### Calculated work function, surface energy and band gap for films with (11-20) faces

For 16 films with (11-20) faces, we calculated the work function, surface energy and band gap with PBEsol in VASP, and the results are collected below.

```
crystal         crystal structure    film  work function (eV)  surface energy (J/m²)  band gap (eV)
BeGeAsP(11-20)                R3m   9.4 Å               5.009                    0.9          0.000
ZrHfSe4(11-20)               R-3m   4.9 Å               4.875                    0.0          0.000
Al3Ni(11-20)                 R-3m   7.1 Å               4.281                    1.4          0.000
Zr(11-20)                     hcp  11.1 Å               3.169                    1.8          0.000
IrRu(11-20)               WC type   6.8 Å               4.715                    3.7          0.000
CoNiPt(11-20)                P3m1   6.5 Å               4.847                    2.4          0.000
Li5Mg(11-20)                P-6m2   6.1 Å               3.026                    0.6          0.000
CuAg(11-20)                  R-3m   5.5 Å               4.403                    1.3          0.000
PtTeSe(11-20)                P3m1   9.8 Å               4.749                    0.9          0.000
PbS(11-20)              NiAs type   6.1 Å               4.367                    0.6          0.000
Re(11-20)                     hcp  12.4 Å               4.587                    3.5          0.000
AlP(11-20)              NiAs type  10.7 Å               5.496                    1.0          0.000
YAuGe(11-20)               P6_3mc   8.8 Å               3.917                    1.5          0.000
ZrAs(11-20)              P6_3/mmc   3.8 Å               4.615                    1.3          0.000
HfVN2(11-20)                P-6m2   8.8 Å               3.887                    2.4          0.000
TiAl(11-20)               WC type   4.3 Å               3.831                    1.7          0.000
```

Knowing the surface energy of a crystal in this table tells one little about its work function. In this set, ZrHfSe4(11-20) has the lowest surface energy, at 0.0 J/m², and IrRu(11-20) the highest surface energy, at 3.7 J/m².